**Crystals that contain phosphorus: mean nearest-neighbour distance and band gap**

Below you will find 13 crystals that contain phosphorus, together with their mean nearest-neighbour distance and band gap. These numbers were calculated using GPAW and RPBE. The mean atomic mass is fixed by the formula alone, so it does not depend on the calculations.

```
crystal     structure  mean nearest-neighbour distance (Å)  mean atomic mass (u)  band gap (eV)
LaTaP2I2         R-3m                                 2.78                 105.9          0.000
In2SbP           P3m1                                 2.68                  95.6          0.000
LaTaP2Cl2        R-3m                                 2.63                  75.5          0.000
InP         NiAs type                                 2.81                  72.9          0.000
AlGa2SbP2        P3m1                                 2.46                  58.4          0.000
Al4SbAs2P          Pm                                 2.49                  51.3          0.870
AlInP2           P3m1                                 2.45                  50.9          1.455
Al4As3P          Pmm2                                 2.46                  45.5          1.466
Al3GaAs2P2       Fmm2                                 2.44                  45.3          1.438
ScAlGaBP4          P1                                 2.23                  34.5          0.945
Al5GaP6          Pmm2                                 2.40                  32.5          1.751
AlBP2            P3m1                                 2.11                  24.9          0.594
Li3P         P6_3/mmc                                 2.51                  12.9          0.838
```

- Splitting the table in two is useful here: the 8 crystals that contain aluminium average 1.065 eV in band gap, and the others average 0.168 eV.
- As a rule, crystals with a larger band gap have a smaller mean nearest-neighbour distance, though there are exceptions.
- Compare Al4As3P with AlBP2. Although Al4As3P has the larger band gap of the two (1.466 eV and 0.594 eV), its mean nearest-neighbour distance of 2.46 Å is larger than the 2.11 Å of AlBP2.

With RPBE, calculated band gaps usually come out smaller than the measured values.